Minimum direct gap and ionisation energy of films that contain nitrogen

This table holds the minimum direct gap and ionisation energy of 9 films that contain nitrogen. The numbers come from LDA calculations run in VASP. The crystal structures were relaxed beforehand with another method, PBEsol.

| crystal | crystal structure | film | minimum direct gap (eV) | ionisation energy (eV) |
|---|---|---|---|---|
| SiGeN2O(100) | P2_1 | 19.2 Å | 3.010 | 7.09 |
| CdCN2(110) | I-42d | 6.9 Å | 2.898 | 6.32 |
| Al5GaN6(10-10) | – | 9 Å, Al at the surface | 2.813 | 6.13 |
| GaN(10-10) | wurtzite | 5.5 Å | 1.969 | 6.08 |
| ZnGeN2(11-20) | R3m | 6.4 Å | 0.800 | 5.93 |
| GaInN2(11-20) | – | 8 Å, In at the surface | 0.716 | 5.72 |
| AlBN2(11-20) | P3m1 | 8.6 Å | 2.705 | 5.42 |
| Al5InN6(010) | C2/m | 8.9 Å | 0.296 | 4.72 |
| Sc2InN3(110) | I4/mmm | 9.1 Å | 1.106 | 4.39 |

As a rule, a higher ionisation energy comes with a larger minimum direct gap. There may be exceptions. The trend is not strict. For ZnGeN2(11-20) the ionisation energy is 5.93 eV, for AlBN2(11-20) it is 5.42 eV. So ZnGeN2(11-20) has the higher ionisation energy. But the minimum direct gap of ZnGeN2(11-20) (0.800 eV) is smaller than that of AlBN2(11-20) (2.705 eV). Al5InN6(010) has the smallest minimum direct gap of all entries. SiGeN2O(100) has the largest minimum direct gap.